## Calculated distance to the site's neighbours and density of states near the Fermi level of tantalum-doped crystals

For 10 tantalum-doped crystals, we calculated distance to the site's neighbours and density of states near the Fermi level with PBE+D3(BJ), using GPAW 26.7.0. The results are given in the following table.

| crystal | crystal structure | defect | mean distance to neighbours (Å) | DOS within 0.4 eV of the Fermi level (states/eV per atom) |
|---|---|---|---|---|
| ReW2MoS8 | Pmm2 | Ta-doped, cell of 24 atoms | 2.44 | 0.131 |
| ZrHfTe2Se2 | P3m1 | Ta-doped, cell of 24 atoms | 2.72 | 0.312 |
| HfNbS4 | P-3m1 | Ta-doped, cell of 24 atoms | 2.48 | 0.340 |
| TiPtSe4 | P-3m1 | Ta-doped, cell of 24 atoms | 2.60 | 0.347 |
| NbWS4 | P-6m2 | Ta-doped, cell of 24 atoms | 2.45 | 0.351 |
| NbWSe2S2 | P-6m2 | Ta-doped, cell of 24 atoms | 2.56 | 0.386 |
| Hf2TeSeS2 | Pm | Ta-doped, cell of 24 atoms | 2.52 | 0.444 |
| HfVS4 | P-3m1 | Ta-doped, cell of 24 atoms | 2.46 | 0.448 |
| ZrMoTeS3 | P3m1 | Ta-doped, cell of 24 atoms | 2.44 | 0.477 |
| NbMoSe4 | P-6m2 | Ta-doped, cell of 24 atoms | 2.57 | 0.508 |

In this table, the distance to the site's neighbours and the density of states near the Fermi level show no clear relation to each other. Ta-doped ReW2MoS8 and Ta-doped NbWS4 have nearly the same distance to the site's neighbours (2.44 Å and 2.45 Å), but their density of states near the Fermi level differs clearly: 0.131 states/eV per atom against 0.351 states/eV per atom. The density of states near the Fermi level ranges from 0.131 states/eV per atom for Ta-doped ReW2MoS8 to 0.508 states/eV per atom for Ta-doped NbMoSe4.